### Longitudinal speed of sound, shear modulus and mean nearest-neighbour distance of crystals that contain sulfur

Below are calculated longitudinal speed of sound, shear modulus and mean nearest-neighbour distance for 7 crystals that contain sulfur. Method: PBEsol+D3(BJ), program: VASP.

| crystal | longitudinal speed of sound (km/s) | shear modulus (GPa) | mean nearest-neighbour distance (Å) |
|---|---|---|---|
| LaS (rock salt) | 5.171 | 46.57 | 2.87 |
| LuS (rock salt) | 4.560 | 56.25 | 2.63 |
| Cd4TeSe2S (P-42m) | 3.631 | 14.45 | 2.58 |
| ZnCd3S4 (P-43m) | 4.471 | 19.85 | 2.38 |
| InCuSeS (Pmm2) | 4.398 | 23.27 | 2.34 |
| CuInS2 (P-4m2) | 4.836 | 25.29 | 2.31 |
| ZnBeS2 (P-4m2) | 6.597 | 47.04 | 2.15 |

ZnBeS2 has the highest longitudinal speed of sound in the table at 6.597 km/s, and Cd4TeSe2S the lowest at 3.631 km/s. On the whole, shear modulus goes up with longitudinal speed of sound: where the longitudinal speed of sound is higher, the shear modulus tends to be higher too. Compare LaS and LuS: LaS has a longitudinal speed of sound of 5.171 km/s and LuS one of 4.560 km/s, so LaS has the higher longitudinal speed of sound. Its shear modulus is lower, though: 46.57 GPa for LaS, 56.25 GPa for LuS. Look at LuS and ZnCd3S4: longitudinal speed of sound of 4.560 km/s and 4.471 km/s, nearly equal, shear modulus of 56.25 GPa and 19.85 GPa, clearly not.